We ran PBE calculations in VASP 6.6.1 for 10 crystals that contain nickel. The table gives the resulting formation energy, volume per atom and density of states near the Fermi level for each of them.

| crystal | structure | formation energy (eV/atom) | volume per atom (Å³) | DOS within 0.2 eV of the Fermi level (states/eV per atom) |
|---|---|---|---|---|
| In2Ni3 | R-3m | -0.144 | 15.65 | 0.5 |
| Al4NiIrRu2 | R-3m | -0.782 | 13.21 | 0.2 |
| Al4CoNiRu2 | R-3m | -0.675 | 12.71 | 0.2 |
| In2Ni3S2 | R-3m | -0.415 | 16.62 | 0.5 |
| Al5Ni | Cmmm | -0.151 | 14.99 | 0.4 |
| FeNi5 | P-3m1 | -0.006 | 11.02 | 1.4 |
| NiCuSn2 | P-3m1 | -0.145 | 18.36 | 0.4 |
| In2Ni2Bi | P3m1 | -0.021 | 20.09 | 0.6 |
| ZnInNiAs | P3m1 | -0.116 | 18.13 | 0.4 |
| Nb2Ni3Ag | R-3m | 0.094 | 14.27 | 1.4 |

The largest volume per atom belongs to In2Ni2Bi and the smallest volume per atom to FeNi5, with 20.09 Å³ and 11.02 Å³ respectively. We see no clear connection between the volume per atom and the formation energy across these crystals.

Measured volumes are usually slightly smaller than those from PBE, so measured densities tend to be slightly higher.